# Debye temperature, formation energy and longitudinal speed of sound of crystals that contain boron

This table covers 10 crystals that contain boron. Their Debye temperature, formation energy and longitudinal speed of sound were calculated with PET-OMat-S using UPET 0.3.1.

| crystal | elastic Debye temperature (K) | formation energy (eV/atom) | longitudinal speed of sound (km/s) |
|---|---|---|---|
| CoNi2B3 (Cmcm) | 664.78 | −0.2689 | 7.6 |
| Sc3B5N8 (C2) | 652.83 | −1.1409 | 7.8 |
| AlGaIn2BSb5 (C2) | 232.40 | 0.0593 | 3.9 |
| Al3GaB2N6 (P3m1) | 815.59 | −0.9266 | 9.6 |
| Na3BSeS2 (C2/c) | 249.32 | −0.9093 | 3.6 |
| Mn4BC (Pbcm) | 597.71 | −0.1725 | 7.1 |
| AlB3PN3 (Cm) | 854.22 | −0.6442 | 10.0 |
| Al3GaB2AsP5 (Cm) | 547.70 | −0.3129 | 7.4 |
| Fe7NiB4 (Cmm2) | 633.55 | −0.2916 | 7.2 |
| GaBPN (Pmn2_1) | 743.50 | −0.4253 | 8.4 |

- In this set the Debye temperature is highest for AlB3PN3 (854.22 K) and lowest for AlGaIn2BSb5 (232.40 K).
- Crystals with a higher Debye temperature tend to have a higher longitudinal speed of sound as well.
- CoNi2B3 runs against this tendency: its Debye temperature of 664.78 K is higher than that of Sc3B5N8 (652.83 K), yet its longitudinal speed of sound, 7.6 km/s, is lower than the 7.8 km/s of Sc3B5N8.